# Table of longitudinal speed of sound, shear modulus and density for crystals that contain palladium

The following table covers 11 crystals that contain palladium and gives their longitudinal speed of sound, shear modulus and density as calculated with PET-OMat-S in UPET.

```
crystal      structure  longitudinal speed of sound (km/s)  shear modulus (GPa)  density (g/cm³)
Na4PdPtAs4        C2/m                                3.00                   12             5.01
In8CoCuPd2        P422                                3.28                   17             8.51
InPd2Sb         Pmn2_1                                3.63                   24             9.32
LaPd2Pt3          Cmmm                                4.06                   57            13.71
Pd3Pt3SiGe2         Pm                                4.07                   39            12.88
Pd5Pt3          I4/mmm                                4.12                   46            15.12
NiPd3Pt2Si3         Pm                                4.67                   45            11.10
NiPd              Pmmn                                4.92                   55            10.39
Pd2PtIrSi4          Pm                                5.16                   72             9.86
Fe3Co4Pd            Pm                                5.44                   62             8.87
CoPdRu2         P4/mmm                                5.72                  110            11.42
```

Crystals with a higher longitudinal speed of sound mostly have a higher shear modulus as well. Compare NiPd3Pt2Si3 and LaPd2Pt3. The longitudinal speed of sound of NiPd3Pt2Si3 is higher, 4.67 km/s against 4.06 km/s, yet its shear modulus of 45 GPa is lower than the 57 GPa of LaPd2Pt3. The longitudinal speed of sound ranges from 3.00 km/s for Na4PdPtAs4 up to 5.72 km/s for CoPdRu2.